## Crystals of space group Pmn2_1: lattice parameter a and band gap

This table gives calculated values of the lattice parameter a and band gap for 15 crystals of space group Pmn2_1. The calculations used rev-vdW-DF2 as implemented in Quantum ESPRESSO.

| crystal | a (Å) | band gap (eV) |
|---|---|---|
| Ge2NCl | 3.36 | 0.873 |
| WSnS4 | 3.45 | 0.000 |
| Mo2Se3S | 3.27 | 0.805 |
| WSnTe4 | 3.71 | 0.000 |
| GePbPBr | 3.87 | 0.483 |
| GePbSeS | 4.07 | 0.483 |
| MoTeO6 | 3.78 | 0.000 |
| MoSO6 | 3.07 | 0.000 |
| GeSnSeS | 3.94 | 0.766 |
| NbBrN | 3.25 | 0.000 |
| Tl2NCl | 3.58 | 0.560 |
| Mo2Te3Se | 3.49 | 0.639 |
| GeO | 3.00 | 1.220 |
| In2NCl | 3.33 | 0.798 |
| NbNCl | 3.13 | 0.000 |

In this table, the band gap and the lattice parameter a show no clear relation to each other. Taking the 5 crystals that contain germanium as a group, their mean band gap is 0.765 eV. The remaining crystals average 0.280 eV.